The table lists the gap between filled and empty levels and maximum atomic spin moment of 8 point defects in crystals that contain fluorine. All values were calculated with mBJ in VASP. PBE was used for the preceding structure relaxation.

```
crystal    crystal structure                                           defect  gap between filled and empty levels (eV)  max. spin moment of an atom (μB)
AlF3                    R-3c                 F interstitial, cell of 33 atoms                                     0.000                               0.9
PbClF                 P4/nmm  25% In, −1.5% biaxial strain in the (001) plane                                     0.749                               0.6
NaTeH6O6F                 R3                 H interstitial, cell of 31 atoms                                     1.581                               0.2
KBe2BO3F2                R32                       Ge-doped, cell of 36 atoms                                     4.783                               0.5
NaAuF4                I4/mcm                       Sn-doped, cell of 24 atoms                                     1.855                               0.6
AlTlF4                I4/mcm                       Ge-doped, cell of 24 atoms                                     1.486                               0.5
MgZnF4                  Cmmm                       In-doped, cell of 24 atoms                                     1.533                               0.7
CrF3                    R-3c                        H-doped, cell of 32 atoms                                     3.388                               2.8
```

The maximum atomic spin moment is largest for H-doped CrF3, with 2.8 μB. It is smallest for the H interstitial in NaTeH6O6F, with 0.2 μB. Knowing the maximum atomic spin moment of a crystal in this table says little about its gap between filled and empty levels.